## Table of effective electron mass, effective hole mass and band gap for crystals that contain oxygen

For 6 crystals that contain oxygen, I ran rVV10 calculations in VASP and collected the effective electron mass, effective hole mass and band gap in the table below. The crystal structures were relaxed with PBE beforehand, and these calculations use those geometries. The mean atomic mass is given by the composition, so it does not come out of the calculations.

| crystal | structure | electron mass (mₑ) | mean atomic mass (u) | hole mass (mₑ) | band gap (eV) |
|---|---|---|---|---|---|
| SiGe3O8 | P2/m | 0.265 | 31.2 | 1.350 | 1.8 |
| ZrCdB2O6 | R-3 | 0.638 | 32.1 | 1.237 | 3.7 |
| SiGe2SnO8 | Pm | 0.232 | 35.0 | 1.419 | 1.4 |
| SiGeSn2O8 | P2/m | 0.209 | 38.8 | 1.446 | 1.1 |
| SiSn3O8 | P2/m | 0.202 | 42.7 | 1.642 | 1.1 |
| Sr4Sb2O | I4/mmm | 0.215 | 87.1 | 0.263 | 0.9 |

The extremes of the effective electron mass are ZrCdB2O6 at 0.638 mₑ and SiSn3O8 at 0.202 mₑ. There is a tendency for the band gap to be larger where the effective electron mass is larger.

Compare Sr4Sb2O with SiSn3O8: at 0.215 mₑ against 0.202 mₑ, the effective electron mass of Sr4Sb2O is larger, while its band gap of 0.9 eV is smaller than the 1.1 eV of SiSn3O8. Of these crystals, 3 contain tin. Their mean effective electron mass is 0.214 mₑ, while the others have a mean of 0.373 mₑ.